This table covers 17 crystals of space group P2_1/c. It shows band gap and volume per atom. These were computed with PBE, using the unnamed plane-wave code. The mean atomic mass does not depend on the method. It follows from the formula.

```
crystal,band gap (eV),volume per atom (Å³),mean atomic mass (u)
HfO2,4.04,11.83,70.2
Na3ScCl6,4.01,24.62,32.7
ZrO2,3.65,12.02,41.1
LuScAl2O6,3.02,11.34,37.0
ZnSiN2,2.99,11.13,30.4
ScAl2GaO6,2.62,10.13,26.5
TiO2,2.36,9.97,26.6
SrLiSbS3,1.63,25.01,52.1
ZnGeN2,1.47,12.37,41.5
AgP2,0.61,19.29,56.6
HfSe2,0.56,23.70,112.1
CoP2,0.48,13.09,40.3
Al9Co2,0.00,15.09,32.8
Al9Ir2,0.00,16.43,57.0
Al9Ru2,0.00,16.50,40.5
La2CoRuO6,0.00,12.55,53.4
TiVO4,0.00,10.31,27.1
```

Going down a group gives this series: TiO2 2.36 eV, ZrO2 3.65 eV, HfO2 4.04 eV. Each step increases the band gap. Volume per atom does not tell us much about band gap here. There is no clear pattern. 3 crystals here contain scandium. Their mean band gap is 3.22 eV. For the others, it is 1.27 eV. Na3ScCl6 and SrLiSbS3 have nearly the same volume per atom: 24.62 Å³ and 25.01 Å³. Their band gap differs clearly: 4.01 eV against 1.63 eV.